Crystals of space group R3m, with calculated mean nearest-neighbour distance, density and formation energy

Calculated data: mean nearest-neighbour distance, density and formation energy of 7 crystals of space group R3m. Method: PET-OMat-S. Program: UPET. The mean atomic mass is given for reference. It follows directly from the formula.

| crystal | mean nearest-neighbour distance (Å) | density (g/cm³) | mean atomic mass (u) | formation energy (eV/atom) |
|---|---|---|---|---|
| Zn4CdS5 | 2.37 | 4.2 | 53 | -0.7655 |
| Nb2Si3C5 | 1.96 | 4.6 | 33 | 0.0013 |
| CuSbS2 | 2.38 | 4.6 | 62 | -0.0315 |
| Ga3Sb2As4P | 2.53 | 4.7 | 78 | -0.0410 |
| SrZnTeSe | 2.91 | 5.3 | 90 | -0.9884 |
| Ge2SnPb | 2.72 | 6.2 | 118 | 0.1522 |
| Hf6NbC4N3 | 2.27 | 12.3 | 90 | -1.2603 |

For mean nearest-neighbour distance, the top value is 2.91 Å, for SrZnTeSe. The bottom value is 1.96 Å, for Nb2Si3C5. The mean nearest-neighbour distance follows the mean atomic mass in most cases. A higher mean atomic mass tends to mean a larger mean nearest-neighbour distance. Compare Hf6NbC4N3 with CuSbS2. Hf6NbC4N3 has the higher mean atomic mass (90 u against 62 u), but its mean nearest-neighbour distance is smaller (2.27 Å against 2.38 Å).